**A survey of density of states near the Fermi level and Drude plasma energy in crystals of three elements**

The table below lists the density of states near the Fermi level and Drude plasma energy of 6 crystals of three elements, all calculated with LDA in VASP 6.6.1.

| crystal | structure | DOS within 0.2 eV of the Fermi level (states/eV per atom) | Drude plasma energy (eV) |
|---|---|---|---|
| Li2AlAg | F-43m | 0.314 | 7.7 |
| Li2AlPd | F-43m | 0.359 | 7.5 |
| AlCuPt | P3m1 | 0.444 | 7.1 |
| Li2PdSb | F-43m | 0.298 | 6.1 |
| TiAl2Ag | P3m1 | 0.899 | 3.9 |
| TiAl2Rh | P3m1 | 0.939 | 3.8 |

As a rule, crystals with a higher Drude plasma energy tend to have a lower density of states near the Fermi level, though the tendency is not strict. The tendency breaks down for Li2AlPd and Li2PdSb: Li2AlPd has the higher Drude plasma energy of the two (7.5 eV against 6.1 eV), yet its density of states near the Fermi level (0.359 states/eV per atom) is higher than that of Li2PdSb (0.298 states/eV per atom). A useful split is between the 3 crystals that contain lithium and the others. The mean Drude plasma energy is 7.1 eV for the former and 4.9 eV for the latter. The Drude plasma energy is highest for Li2AlAg (7.7 eV) and lowest for TiAl2Rh (3.8 eV).